## Computed distance to the site's neighbours and change in volume per atom of some point defects in crystals that contain mercury

Using the unnamed code, the distance to the site's neighbours and change in volume per atom of 7 point defects in crystals that contain mercury were calculated with PBEsol. The results are set out in the table below.

| crystal | crystal structure | defect | mean distance to neighbours (Å) | change in volume (%) |
|---|---|---|---|---|
| HgS | zinc blende | 6.25% Cl | 2.8590 | 1.786 |
| HgTe | zinc blende | 12.5% I | 3.0979 | 3.234 |
| CdHgS2 | Pna2_1 | Cu-doped, cell of 32 atoms | 2.2801 | −2.638 |
| MgHgS2 | Cm | Ag-doped, cell of 32 atoms | 2.4726 | −0.064 |
| Zn2CdHgTe2Se2 | Pm | 12.5% Sb | 2.9281 | 3.522 |
| ZnCdHg2Te4 | I-4 | In-doped, cell of 32 atoms | 2.8532 | 1.143 |
| MgZn2Hg2Te5 | I-4m2 | Au-doped, cell of 50 atoms | 2.7080 | −0.652 |

The distance to the site's neighbours ranges from 2.2801 Å for Cu-doped CdHgS2 to 3.0979 Å for HgTe with 12.5% I. As a rule, though not always, the crystals whose distance to the site's neighbours is larger are also those whose change in volume per atom is larger. Not every pair fits, however. For HgTe with 12.5% I and Zn2CdHgTe2Se2 with 12.5% Sb the distance to the site's neighbours is 3.0979 Å and 2.9281 Å, and the change in volume per atom is 3.234 % and 3.522 %, so the larger distance to the site's neighbours here goes with the smaller change in volume per atom.